Below you will find 6 crystals with the wurtzite structure with their lattice parameter c, elastic constant C12 and elastic constant C13, all of them computed with LAK in VASP.

```
crystal   c (Å)  C12 (GPa)  C13 (GPa)
AlSb     7.2848      32.62      21.36
AlAs     6.6556      45.93      29.53
InP      6.9383      53.63      34.68
GaP      6.4228      55.40      33.66
AlP      6.3762      57.79      40.36
GaSb     7.2917     207.23       9.92
```

Knowing the elastic constant C13 of one of these crystals doesn't tell you much about its elastic constant C12.